# Crystals of space group I-4m2: calculated elastic constant C11, volume per atom and elastic constant C12

Listed below are the calculated elastic constant C11, volume per atom and elastic constant C12 of 15 crystals of space group I-4m2. The calculations were done with SevenNet-l3i5 in SevenNet 0.13.0. No calculation is needed for the mean atomic mass, which follows from the formula.

```
crystal	C11 (GPa)	volume per atom (Å³)	C12 (GPa)	mean atomic mass (u)
NbAlO4	305	11.912	116	31
LuNbSi2O8	378	11.102	83	38
Li2LuInO4	196	11.597	153	46
ScTaO4	363	13.541	100	48
TiTaO4	117	12.634	377	49
TiIrO4	143	12.280	328	51
Zr2HfTiN4	496	11.535	140	58
GaCu2IN2	158	14.088	126	59
ZnCd2S3	88	24.051	35	64
SrCoNiAs2	141	18.240	39	71
LaSiGe	83	23.081	53	80
Al5In2Sb7	67	31.969	26	87
ZnCd2Se3	74	27.731	28	88
ZnCd2Te3	61	34.025	20	112
MgHg2Te3	54	36.332	19	135
```

In most cases, a larger volume per atom goes together with a lower elastic constant C12. The trend does not hold for TiTaO4 and LuNbSi2O8. Although TiTaO4 has the larger volume per atom of the two (12.634 Å³ against 11.102 Å³), its elastic constant C12 is higher than that of LuNbSi2O8 (377 GPa against 83 GPa). The mean elastic constant C12 is 282 GPa for the 3 crystals that contain titanium and 66 GPa for all other entries.